## Table: band gap and electron affinity of films that contain scandium

Entries: 9 films that contain scandium. Columns: band gap and electron affinity, as calculated with PBEsol in GPAW.

| crystal | crystal structure | film | band gap (eV) | electron affinity (eV) |
|---|---|---|---|---|
| Sc2TeSe2(100) | I-4m2 | 8.2 Å | 0.3 | 5.2 |
| Sc2GeTe2Se2(010) | Imm2 | 8.6 Å | 0.5 | 4.2 |
| Sc2Sb2Te5Se(010) | Cm | 4.0 Å | 0.9 | 4.1 |
| ScInN2(10-10) | R-3m | 3.8 Å | 0.4 | 4.0 |
| ScTlSe2(11-20) | R-3m | 5.9 Å | 0.5 | 3.9 |
| Sc3AlN4(100) | I4/mmm | 4.4 Å | 0.8 | 2.7 |
| Cs2ScCoBr6(10-10) | P-3m1 | 13.1 Å | 0.9 | 2.4 |
| Sc2SnO5(001) | – | 10 Å, O at the surface | 3.3 | 2.1 |
| KScO2(11-20) | R-3m | 8.0 Å | 2.6 | 1.1 |

The electron affinity ranges from 1.1 eV for KScO2(11-20) to 5.2 eV for Sc2TeSe2(100). Crystals with a larger band gap mostly have a smaller electron affinity. Not every pair follows this. For Sc2Sb2Te5Se(010) the band gap is 0.9 eV, for ScTlSe2(11-20) it is 0.5 eV, yet the electron affinity of Sc2Sb2Te5Se(010), at 4.1 eV, is larger than the 3.9 eV of ScTlSe2(11-20). Crystals that contain selenium, 4 in all, show a mean electron affinity of 4.3 eV. For the others the mean is 2.5 eV.